Calculated density and volume per atom for crystals of space group Cmcm

Using CP2K 2026.2 at the PBEsol level, we computed the density and volume per atom of 8 crystals of space group Cmcm. The table collects these results.

| crystal | density (g/cm³) | volume per atom (Å³) |
|---|---|---|
| TaBiO4 | 9.0 | 14.027 |
| NbB | 7.6 | 11.363 |
| CrB | 6.4 | 8.161 |
| Sr3Sn2O7 | 5.8 | 14.718 |
| SrTlI3 | 5.4 | 41.600 |
| BaGe | 5.2 | 33.394 |
| Si3Sn | 3.6 | 23.653 |
| Si3Ge | 3.1 | 21.049 |

No crystal in the table exceeds TaBiO4 in density (9.0 g/cm³), and none falls below Si3Ge (3.1 g/cm³). Compare the density with the volume per atom: where the first is higher, the second is usually smaller. A counterexample is found in SrTlI3 and Si3Ge: 5.4 g/cm³ against 3.1 g/cm³ in density, so SrTlI3 has the higher density, but 41.600 Å³ against 21.049 Å³ in volume per atom, so its volume per atom is larger. Why is SrTlI3 denser than Si3Ge when its volume per atom is larger? Density is the mean atomic mass divided by the volume per atom, and the mean atomic mass of SrTlI3, 135 u, is well above the 39 u of Si3Ge. That is the full explanation.